Crystals of space group I-42m that contain sulfur: elastic constant C44, elastic constant C11 and lattice parameter a

This entry collects 6 crystals of space group I-42m that contain sulfur. For each one, the elastic constant C44, elastic constant C11 and lattice parameter a were calculated with r2SCAN, and the runs were done in the unnamed code.

| crystal | C44 (GPa) | C11 (GPa) | a (Å) |
|---|---|---|---|
| TaCu3S4 | 27 | 108.4 | 5.32 |
| TiZnCu2S4 | 29 | 107.3 | 5.35 |
| Cu2ZnSnS4 | 44 | 102.8 | 5.40 |
| ZnCu2GeS4 | 51 | 113.8 | 5.28 |
| GaCd2CuS4 | 32 | 87.2 | 5.56 |
| Cu3AsS4 | 49 | 111.8 | 5.26 |

At 5.56 Å, GaCd2CuS4 tops the table in lattice parameter a, while Cu3AsS4 sits at the bottom with 5.26 Å. Crystals with a larger lattice parameter a tend to have a lower elastic constant C11, though the trend has exceptions. A case that breaks the pattern is ZnCu2GeS4. Its lattice parameter a of 5.28 Å is larger than the 5.26 Å of Cu3AsS4, and yet its elastic constant C11, at 113.8 GPa, is higher than the 111.8 GPa of Cu3AsS4.